Using PBE in VASP 6.6.1, I worked out the gap between filled and empty levels, substitution energy and change in volume per atom for 12 vanadium-doped crystals, and these calculated values make up the table below.

```
crystal  crystal structure                     defect  gap between filled and empty levels (eV)  substitution energy (eV)  change in volume (%)
GeSn3O8               Cmmm  V-doped, cell of 24 atoms                                      0.14                      -1.9                -2.601
SnO2              P4_2/mnm  V-doped, cell of 24 atoms                                      0.11                      -1.7                -2.492
HfSnO4               P-4m2  V-doped, cell of 24 atoms                                      0.00                      -1.6                -2.179
MoP2              P6_3/mmc  V-doped, cell of 24 atoms                                      0.00                       0.1                -1.062
ZrSiC2                P3m1  V-doped, cell of 32 atoms                                      0.00                       0.6                 0.190
Si3N4                 P31c  V-doped, cell of 28 atoms                                      0.27                       1.7                 1.852
TiSiO4                Cmmm  V-doped, cell of 24 atoms                                      0.39                       1.9                -1.085
TiO2                  Pnma  V-doped, cell of 24 atoms                                      0.55                       2.2                -1.206
HfTiO4            P2_12_12  V-doped, cell of 24 atoms                                      0.51                       2.3                -0.038
Al2O3                 R-3c  V-doped, cell of 40 atoms                                      0.38                       2.6                 1.241
Zr3HfO8               Immm  V-doped, cell of 24 atoms                                      0.00                       4.1                -2.789
ZrHf3O8              P-4m2  V-doped, cell of 24 atoms                                      0.06                       4.4                -2.611
```

Looking at the substitution energy, the two ends of the range are V-doped ZrHf3O8 at 4.4 eV and V-doped GeSn3O8 at -1.9 eV. Knowing the gap between filled and empty levels of a crystal in this table does not say much about its substitution energy. The mean substitution energy is -1.7 eV for the 3 crystals that contain tin and 2.2 eV for all the others. In these results the defects are neutral, and the energies correspond to atoms being exchanged with the pure elements.